The table covers 11 crystals of space group Pmmm. Its columns give the degree of spin polarisation near the Fermi level and maximum atomic spin moment, as calculated with LDA in VASP. Structure relaxation was done earlier, with PBEsol.

| crystal | degree of spin polarisation (%) | max. spin moment of an atom (μB) |
|---|---|---|
| Fe3Co3Pt2 | 26 | 2.53 |
| MnCo3Pd2Pt2 | 11 | 2.20 |
| Fe2PdPt | 42 | 2.77 |
| CoNiPt2 | 34 | 1.78 |
| Fe3Co3Pb2C2 | 1 | 0.60 |
| Fe2Ni4PdPt | 61 | 2.87 |
| MnFe3Pd2Pt2 | 17 | 2.79 |
| MnPd2Pt2Ru3 | 14 | 1.36 |
| Fe2NiPt | 26 | 2.57 |
| FeNi2Pt | 46 | 2.72 |
| Fe2CoNi4Pd | 56 | 2.76 |

The maximum atomic spin moment ranges from 0.60 μB for Fe3Co3Pb2C2 to 2.87 μB for Fe2Ni4PdPt. The table shows a tendency. The larger the maximum atomic spin moment, the higher the degree of spin polarisation near the Fermi level, in most cases. The tendency does not hold for MnFe3Pd2Pt2 and CoNiPt2. The maximum atomic spin moment of MnFe3Pd2Pt2 is larger: 2.79 μB against 1.78 μB. But its degree of spin polarisation near the Fermi level is lower: 17 % against 34 %. MnFe3Pd2Pt2 and Fe2CoNi4Pd have nearly the same maximum atomic spin moment, 2.79 μB and 2.76 μB. Their degree of spin polarisation near the Fermi level differs clearly, at 17 % and 56 %. Calculations of this kind do not show whether all of these crystals can be made. Some of them exist only on paper.